The table below lists the density of states near the Fermi level and density of 16 crystals that contain silicon, calculated with LDA in SIESTA 5.4.2.

| crystal | structure | DOS within 0.2 eV of the Fermi level (states/eV per atom) | density (g/cm³) |
|---|---|---|---|
| TiSi | CsCl type | 1.530 | 4.380 |
| VGaSi2 | R3m | 0.795 | 5.204 |
| Zr2TiVSi4 | Pmm2 | 0.515 | 5.254 |
| CaPd2Si2 | I4/mmm | 0.504 | 6.168 |
| HfTi3Si4 | Pmmm | 0.493 | 6.208 |
| NbSi2 | P6_422 | 0.391 | 5.825 |
| ZrSi3Ge2C2 | R3m | 0.377 | 4.851 |
| Hf2MoSi6 | I4/mmm | 0.376 | 7.861 |
| TiSi2 | Fddd | 0.357 | 4.250 |
| SiSbBr | P3m1 | 0.349 | 5.012 |
| Co2PdSi6 | Immm | 0.271 | 5.454 |
| TiNbSi4 | F222 | 0.251 | 5.054 |
| NiPtSiGe | Pmc2_1 | 0.249 | 10.643 |
| TaWSi2Ge2 | P4mm | 0.238 | 10.896 |
| PdPtSiGe | Pmn2_1 | 0.227 | 11.033 |
| ZnSiB2C | Pmn2_1 | 0.115 | 3.508 |

In this table, the density of states near the Fermi level and the density are not related in any clear way. The 4 crystals that contain germanium have a mean density of 9.356 g/cm³, the others one of 5.348 g/cm³. TiNbSi4 and NiPtSiGe are a useful pair here: almost the same density of states near the Fermi level (0.251 states/eV per atom versus 0.249 states/eV per atom), but a clearly different density (5.054 g/cm³ versus 10.643 g/cm³).